Crystals of space group Pmma and their calculated density, formation energy and volume per atom

The following table summarizes the density, formation energy and volume per atom of 13 crystals of space group Pmma, as calculated with Quantum ESPRESSO 7.5 at the PBE level. The mean atomic mass is included for reference and is derived from the chemical formula rather than from the calculations.

\begin{tabular}{lrrrr}
\hline
crystal & density (g/cm³) & mean atomic mass (u) & formation energy (eV/atom) & volume per atom (Å³) \\
\hline
ScVSi2 & 4.14 & 38.0 & -0.3382 & 15.25 \\
LaTiNO2 & 6.21 & 46.6 & -2.6625 & 12.46 \\
BaSrZr2O6 & 5.63 & 50.3 & -3.2717 & 14.84 \\
LaZrNO2 & 6.28 & 55.2 & -2.6181 & 14.61 \\
Ni2CuGe2 & 8.14 & 65.2 & -0.2056 & 13.31 \\
LaHfNO2 & 8.45 & 72.7 & -2.6943 & 14.28 \\
SiSn & 4.42 & 73.4 & 0.1624 & 27.54 \\
Pd2SiGe & 8.51 & 78.4 & -0.4214 & 15.30 \\
InAg3O2 & 6.51 & 78.4 & -0.1774 & 20.00 \\
CsCaIBr2 & 3.68 & 91.9 & -1.9667 & 41.52 \\
TiTaRu2 & 11.71 & 107.7 & -0.5340 & 15.28 \\
PtMo & 15.77 & 145.5 & -0.3301 & 15.32 \\
PtW & 20.26 & 189.5 & -0.2461 & 15.53 \\
\hline
\end{tabular}

The smallest volume per atom is obtained for LaTiNO2, with 12.46 Å³, and the largest for CsCaIBr2, with 41.52 Å³. In most cases, the mean atomic mass is higher where the volume per atom is larger.

An exception is found for ScVSi2 and Ni2CuGe2. The volume per atom of ScVSi2 is larger (15.25 Å³ against 13.31 Å³), yet its mean atomic mass is lower (38.0 u against 65.2 u). A further exception is found for SiSn and TiTaRu2. Although the volume per atom of SiSn is larger (27.54 Å³ against 15.28 Å³), its mean atomic mass is lower (73.4 u against 107.7 u). Although TiTaRu2 and PtW have nearly equal values of the volume per atom, 15.28 Å³ and 15.53 Å³, the mean atomic mass is 107.7 u for TiTaRu2 and 189.5 u for PtW. The series LaTiNO2 12.46 Å³, LaZrNO2 14.61 Å³, LaHfNO2 14.28 Å³ differs by a single element taken from successive rows of one group, and the volume per atom does not change in a single direction.